For 14 crystals that contain oxygen the table gives density and band gap. The numbers were calculated with PBE, run in the unnamed plane-wave code.

| crystal | density (g/cm³) | band gap (eV) |
|---|---|---|
| ZnCdCu2O4 (Cm) | 5.9 | 0.0 |
| HfGe3O8 (I4/mmm) | 7.3 | 0.0 |
| BeAl2O4 (P2_1/m) | 2.8 | 4.4 |
| BaSr5GaBiO2 (P4/mmm) | 5.2 | 0.0 |
| ZrHf2SnO8 (I-42m) | 8.3 | 3.6 |
| CaGe2O5 (P-1) | 4.6 | 2.4 |
| ZnRh2O4 (spinel) | 7.0 | 0.9 |
| Sb2O3 (Fdd2) | 3.6 | 3.5 |
| CoCO3 (R-3c) | 4.1 | 0.5 |
| AlGaGeO5 (Pc) | 4.2 | 2.9 |
| HfSnO4 (Pmmn) | 8.6 | 1.7 |
| TaAsO4 (Pnna) | 6.4 | 2.8 |
| CoCu2O3 (Pmmn) | 5.8 | 0.0 |
| LaYAl2O6 (P4/mmm) | 5.9 | 3.1 |

In this table, density and band gap show no clear relation. HfSnO4 has the highest density in the table, 8.6 g/cm³, while BeAl2O4 has the lowest, 2.8 g/cm³. The 3 crystals that contain hafnium have a mean density of 8.1 g/cm³. For the others it is 5.0 g/cm³.

The band gaps here come from PBE, which usually puts them below the measured values.